## Table of distance to the site's neighbours, maximum atomic spin moment and change in volume per atom for point defects in crystals that contain titanium

The data set covers 9 point defects in crystals that contain titanium. For each of them the table gives the distance to the site's neighbours, maximum atomic spin moment and change in volume per atom, calculated with r2SCAN in VASP.

```
crystal,crystal structure,defect,mean distance to neighbours (Å),max. spin moment of an atom (μB),change in volume (%)
TiH2,fluorite,"Mn-doped, cell of 24 atoms",1.92,3.7,-0.425
Mg3Ti2O7,Cmc2_1,12.5% V,1.94,0.9,-0.405
BaSrTi2O6,P4mm,8.33% N,1.96,0.5,0.561
MgTiN2,Pnma,25% V,1.99,0.8,-1.388
TiSi2GeO8,Immm,"F-doped, cell of 36 atoms",2.03,0.3,0.775
TiNbSbO6,P-1,4.17% N,2.08,0.6,0.863
TiCrN2,P4/mmm,"Ni-doped, cell of 32 atoms",2.13,2.8,0.028
TiO2,I4_1/amd,"Gd-doped, cell of 30 atoms",2.22,6.7,5.223
TiSn3S8,R-3m,"P-doped, cell of 24 atoms",2.59,0.3,1.706
```

I find the largest distance to the site's neighbours for P-doped TiSn3S8 (2.59 Å) and the smallest distance to the site's neighbours for Mn-doped TiH2 (1.92 Å). I see a tendency for crystals with a larger change in volume per atom to have a larger distance to the site's neighbours too, with some exceptions. Mg3Ti2O7 with 12.5% V has a larger change in volume per atom than MgTiN2 with 25% V (-0.405 % against -1.388 %), yet its distance to the site's neighbours is smaller (1.94 Å against 1.99 Å). F-doped TiSi2GeO8 and Ni-doped TiCrN2 also go against the tendency. F-doped TiSi2GeO8 has the larger change in volume per atom (0.775 % against 0.028 %), yet its distance to the site's neighbours of 2.03 Å is smaller than that of Ni-doped TiCrN2, which is 2.13 Å.